Crystals that contain niobium: computed density and transverse speed of sound

The table below lists density and transverse speed of sound for 10 crystals that contain niobium, all calculated with PET-OMat-S in UPET 0.3.1.

| crystal | structure | density (g/cm³) | transverse speed of sound (km/s) |
|---|---|---|---|
| Nb2W3C2N3 | Pm | 12.411 | 4.33 |
| TaNbMo2 | Cmmm | 11.429 | 2.27 |
| Zr3Hf2NbN6 | P3m1 | 9.495 | 3.84 |
| Nb5MnGe2 | P-4m2 | 8.441 | 2.92 |
| TiNbCo4 | R3m | 8.377 | 3.54 |
| Nb3Si | Pm-3n | 7.560 | 2.77 |
| Nb5Te2S2 | C2/m | 7.427 | 2.85 |
| Hf2TiNbO8 | C2/m | 7.138 | 3.58 |
| Nb2Mo2Se3S3 | Pm | 6.266 | 2.63 |
| NaNbO3 | R3c | 4.321 | 3.18 |

Knowing the transverse speed of sound of a crystal here tells you little about its density. The density is highest for Nb2W3C2N3, at 12.411 g/cm³, and lowest for NaNbO3, at 4.321 g/cm³.